## Mean nearest-neighbour distance, maximum atomic spin moment and density for crystals of space group R-3: calculated values

We computed mean nearest-neighbour distance, maximum atomic spin moment and density with LDA in CP2K for 8 crystals of space group R-3, and the table gives the results. The mean atomic mass column is not a result of the calculations but follows from the formula.

| crystal | mean atomic mass (u) | mean nearest-neighbour distance (Å) | max. spin moment of an atom (μB) | density (g/cm³) |
|---|---|---|---|---|
| CrSnTe3 | 110.7 | 2.722 | 3.4 | 6.530 |
| CuSnO3 | 46.1 | 2.022 | 0.6 | 7.005 |
| NaLa2FeO6 | 45.3 | 1.970 | 2.4 | 6.438 |
| NaSc2FeO6 | 26.5 | 1.912 | 2.4 | 4.023 |
| CrGeTe3 | 101.5 | 2.567 | 3.4 | 6.334 |
| NaY2FeO6 | 35.3 | 1.931 | 2.4 | 5.335 |
| Cr2Se3 | 68.2 | 2.463 | 2.8 | 6.320 |
| Cr2S3 | 40.0 | 2.314 | 2.6 | 4.401 |

As a rule, crystals with a higher mean atomic mass here also have a larger mean nearest-neighbour distance, though not every pair follows it. The tendency does not hold for CuSnO3 compared with Cr2S3. Although the mean atomic mass of CuSnO3 is higher, at 46.1 u against 40.0 u, its mean nearest-neighbour distance of 2.022 Å is smaller than the 2.314 Å of Cr2S3. For the mean nearest-neighbour distance, the extremes are CrSnTe3 (2.722 Å) and NaSc2FeO6 (1.912 Å). Look at NaSc2FeO6 1.912 Å, NaY2FeO6 1.931 Å, NaLa2FeO6 1.970 Å: a single element moves down its group, and the mean nearest-neighbour distance goes up every time.